Calculated mean nearest-neighbour distance and minimum direct gap of films that contain arsenic

The following table collects calculated values of the mean nearest-neighbour distance and minimum direct gap for 8 films that contain arsenic. Each value was obtained with PBE+D4, as implemented in CP2K.

| crystal | crystal structure | film | mean nearest-neighbour distance (Å) | minimum direct gap (eV) |
|---|---|---|---|---|
| Al2GaAs3(010) | Imm2 | 12.1 Å | 2.4475 | 1.6 |
| In5As2P3(110) | – | 10 Å, As at the surface | 2.5549 | 0.9 |
| Cd2BiAs(010) | – | 8 Å, Bi at the surface | 2.7376 | 0.4 |
| Cd2AsP(010) | – | 8 Å, P at the surface | 2.4672 | 0.7 |
| AlGaInAs3(11-20) | P3m1 | 4.1 Å | 2.4603 | 1.9 |
| CdAs(010) | – | 8 Å, As at the surface | 2.5742 | 0.7 |
| Cd2SbAs(010) | – | 8 Å, Sb at the surface | 2.6582 | 0.7 |
| B2SbAs(11-20) | R3m | 7.0 Å | 2.0932 | 0.9 |

The mean nearest-neighbour distance ranges from 2.0932 Å for B2SbAs(11-20) to 2.7376 Å for Cd2BiAs(010). Where the mean nearest-neighbour distance is larger, the minimum direct gap is mostly smaller. The tendency does not hold for AlGaInAs3(11-20) and B2SbAs(11-20): AlGaInAs3(11-20) has the larger mean nearest-neighbour distance, 2.4603 Å against 2.0932 Å, but a larger minimum direct gap, 1.9 eV against 0.9 eV. With mean nearest-neighbour distances of 2.4475 Å and 2.4672 Å, Al2GaAs3(010) and Cd2AsP(010) are close in mean nearest-neighbour distance. In minimum direct gap they are far apart, at 1.6 eV and 0.7 eV.